# Density of states near the Fermi level and distance to the site's neighbours computed for arsenic-doped crystals

Calculations with PBE+D3(BJ) in GPAW give the density of states near the Fermi level and distance to the site's neighbours of the 16 arsenic-doped crystals shown in the table.

<table>
<tr><th>crystal</th><th>crystal structure</th><th>defect</th><th>DOS within 0.4 eV of the Fermi level (states/eV per atom)</th><th>mean distance to neighbours (Å)</th></tr>
<tr><td>TaSe2</td><td>P6_3/mmc</td><td>As-doped, cell of 24 atoms</td><td>0.664</td><td>2.5770</td></tr>
<tr><td>Nb2SeS3</td><td>P3m1</td><td>As-doped, cell of 24 atoms</td><td>0.700</td><td>2.6197</td></tr>
<tr><td>TaNbS4</td><td>P-6m2</td><td>As-doped, cell of 24 atoms</td><td>0.639</td><td>2.6067</td></tr>
<tr><td>HfTeS</td><td>P3m1</td><td>As-doped, cell of 27 atoms</td><td>0.194</td><td>2.6587</td></tr>
<tr><td>TaMoS4</td><td>P-6m2</td><td>As-doped, cell of 24 atoms</td><td>0.369</td><td>2.6391</td></tr>
<tr><td>PtTeS</td><td>P3m1</td><td>As-doped, cell of 27 atoms</td><td>0.273</td><td>2.5495</td></tr>
<tr><td>ZrTiSe2S2</td><td>P-3m1</td><td>As-doped, cell of 24 atoms</td><td>0.357</td><td>2.6877</td></tr>
<tr><td>In2Te3</td><td>R-3m</td><td>As-doped, cell of 35 atoms</td><td>0.367</td><td>2.9283</td></tr>
<tr><td>NbSeS</td><td>P-3m1</td><td>As-doped, cell of 24 atoms</td><td>0.725</td><td>2.6337</td></tr>
<tr><td>NbWSe2S2</td><td>P3m1</td><td>As-doped, cell of 24 atoms</td><td>0.415</td><td>2.5743</td></tr>
<tr><td>W3MoTe5Se3</td><td>Pm</td><td>As-doped, cell of 24 atoms</td><td>0.322</td><td>2.5988</td></tr>
<tr><td>ScNbSe2S2</td><td>P3m1</td><td>As-doped, cell of 24 atoms</td><td>0.578</td><td>2.6246</td></tr>
<tr><td>TaMoSe4</td><td>P-6m2</td><td>As-doped, cell of 24 atoms</td><td>0.395</td><td>2.5448</td></tr>
<tr><td>TaMoSe2S2</td><td>P3m1</td><td>As-doped, cell of 24 atoms</td><td>0.379</td><td>2.5789</td></tr>
<tr><td>NbWSe4</td><td>P-3m1</td><td>As-doped, cell of 36 atoms</td><td>0.417</td><td>2.5871</td></tr>
<tr><td>TiPt2Se6</td><td>P-3m1</td><td>As-doped, cell of 36 atoms</td><td>0.321</td><td>2.4940</td></tr>
</table>

At one end of the distance to the site's neighbours range stands As-doped In2Te3 with 2.9283 Å. At the other end stands As-doped TiPt2Se6 with 2.4940 Å. The density of states near the Fermi level and the distance to the site's neighbours show no clear relation in this table. The mean distance to the site's neighbours is 2.6838 Å over the 4 crystals that contain tellurium and 2.5973 Å over the rest.